Point defects in crystals that contain lead, with computed maximum atomic spin moment and gap between filled and empty levels

Calculations with r2SCAN in VASP were carried out for 14 point defects in crystals that contain lead, and the resulting maximum atomic spin moment and gap between filled and empty levels are tabulated below. Before the values were computed, the structures were relaxed with PBE.

| crystal | crystal structure | defect | max. spin moment of an atom (μB) | gap between filled and empty levels (eV) |
|---|---|---|---|---|
| PbTiO3 | I4/m | 12.5% V | 0.960 | 1.117 |
| PbIF | – | Bi-doped, sheet, cell of 24 atoms | 0.596 | 1.287 |
| Ti2Pb4Sb2O13 | Imm2 | Sb vacancy, cell of 41 atoms | 0.524 | 0.000 |
| ZrTiPb2O6 | Pmm2 | 8.33% N | 0.506 | 0.267 |
| WMoPb2O8 | I-4 | In-doped, cell of 24 atoms | 0.444 | 0.538 |
| Ca3PbF8 | Pm-3m | F vacancy, cell of 23 atoms | 0.408 | 1.092 |
| SiPbC2 | P-4m2 | Si vacancy, cell of 31 atoms | 0.404 | 0.000 |
| PbICl | Pnma | Te-doped, cell of 24 atoms | 0.374 | 0.224 |
| PbF2 | fluorite | Ag-doped, cell of 24 atoms | 0.248 | 0.000 |
| SrTi2PbO6 | P4mm | 25% Bi | 0.204 | 0.000 |
| Ba2SnPbO6 | C2/m | Ba vacancy, cell of 29 atoms | 0.168 | 0.000 |
| SnPb2O4 | P4_2/mbc | Bi-doped, cell of 28 atoms | 0.132 | 0.049 |
| PbSe | rock salt | Pb vacancy, cell of 31 atoms | 0.000 | 0.000 |
| PbS | rock salt | S vacancy, cell of 31 atoms | 0.000 | 0.000 |

The 4 crystals that contain titanium have a mean maximum atomic spin moment of 0.548 μB, whereas the mean for the others is 0.277 μB. If the crystals are compared pairwise, the one with the larger gap between filled and empty levels mostly also has the larger maximum atomic spin moment. If Te-doped PbICl is compared with the Sb vacancy in Ti2Pb4Sb2O13, the tendency is seen to be reversed. The gap between filled and empty levels of Te-doped PbICl (0.224 eV) is larger than that of the Sb vacancy in Ti2Pb4Sb2O13 (0.000 eV), whereas its maximum atomic spin moment (0.374 μB) is smaller than that of the Sb vacancy in Ti2Pb4Sb2O13 (0.524 μB). A further exception is given by Bi-doped SnPb2O4 and the Si vacancy in SiPbC2: Bi-doped SnPb2O4 has the larger gap between filled and empty levels (0.049 eV against 0.000 eV), yet its maximum atomic spin moment of 0.132 μB is smaller than the 0.404 μB found for the Si vacancy in SiPbC2.